The density of states at the Fermi level, formation energy and density tabulated here were calculated for 18 crystals that contain titanium. The calculations used PBE and were run in the unnamed code.

```
crystal,structure,DOS at the Fermi level (states/eV per atom),formation energy (eV/atom),density (g/cm³)
TiV,Cmmm,2.158,0.121,5.40
TiNb,Pmmn,1.031,0.095,6.53
TiTa,Cmmm,1.863,0.065,10.74
Ti2NiSn,Ama2,0.906,-0.263,6.83
Ti3W3SiGe2,P-62m,0.882,-0.387,10.25
Ti4Al3Ga,Pmmm,0.874,-0.425,4.41
Ti3Mo3SiGe2,P-62m,0.868,-0.513,7.15
Ti3Co3SiGe2,P-62m,0.869,-0.672,6.76
Ti2CN,P4/mmm,0.320,-1.342,5.13
La2TiAlS6,P4/mmm,0.476,-1.497,4.36
ZrTi2N3,Immm,0.429,-1.668,6.03
TiN,rock salt,0.432,-1.714,5.37
TiAlBi2O6,P4/mmm,0.308,-1.959,8.30
ScTiBi2O6,I4/m,0.339,-2.131,7.84
Ba2TiPbO6,P4/mmm,0.023,-2.341,7.08
Sc2TiAlO6,P4/mmm,0.346,-2.755,4.09
Ti2O3,R-3c,0.413,-2.887,4.54
LaTiO3,I4/mcm,0.506,-3.193,6.30
```

The density of states at the Fermi level and the formation energy broadly rise together: entries whose density of states at the Fermi level is higher mostly have a formation energy that is higher too. One departure from the trend involves LaTiO3 and Ti2CN. The density of states at the Fermi level is 0.506 states/eV per atom for LaTiO3 and 0.320 states/eV per atom for Ti2CN, whereas the formation energy is −3.193 eV/atom and −1.342 eV/atom respectively, so the formation energy of LaTiO3 is lower despite its higher density of states at the Fermi level. If the table is divided according to whether the crystals contain oxygen, the 6 that do have a mean density of states at the Fermi level of 0.323 states/eV per atom and the rest 0.926 states/eV per atom.